Crystals of space group P6_3/mmc: density and mean nearest-neighbour distance

For 12 crystals of space group P6_3/mmc we calculated the density and mean nearest-neighbour distance with MACE-MPA-0, using MACE, and the results are collected in the following table. Unlike the other columns, the mean atomic mass is not calculated here but taken from the formula.

| crystal | mean atomic mass (u) | density (g/cm³) | mean nearest-neighbour distance (Å) |
|---|---|---|---|
| LiInO2 | 38.44 | 4.6 | 1.9040 |
| YCuO2 | 46.11 | 4.8 | 1.9488 |
| AlAgO2 | 41.71 | 6.0 | 1.9937 |
| V2GaC | 45.90 | 6.4 | 2.1873 |
| YNbN2 | 52.46 | 7.1 | 2.2819 |
| Co3W | 90.16 | 12.9 | 2.4901 |
| Mn3Ge | 59.36 | 8.3 | 2.5057 |
| CoCuSn | 80.40 | 9.2 | 2.5582 |
| MgZn3 | 55.11 | 5.7 | 2.7754 |
| ZnAg3 | 97.25 | 9.4 | 2.8704 |
| RbVBr3 | 75.22 | 3.8 | 2.8760 |
| Cs2Te | 131.14 | 4.2 | 3.9023 |

On the whole, the mean nearest-neighbour distance goes up with the mean atomic mass: where the mean atomic mass is higher, the mean nearest-neighbour distance tends to be larger too. Not every pair fits. Co3W has a mean atomic mass of 90.16 u and MgZn3 one of 55.11 u, so the mean atomic mass of Co3W is higher, but the mean nearest-neighbour distance of Co3W is smaller: 2.4901 Å, compared with 2.7754 Å for MgZn3. The mean nearest-neighbour distance spans from 1.9040 Å for LiInO2 to 3.9023 Å for Cs2Te.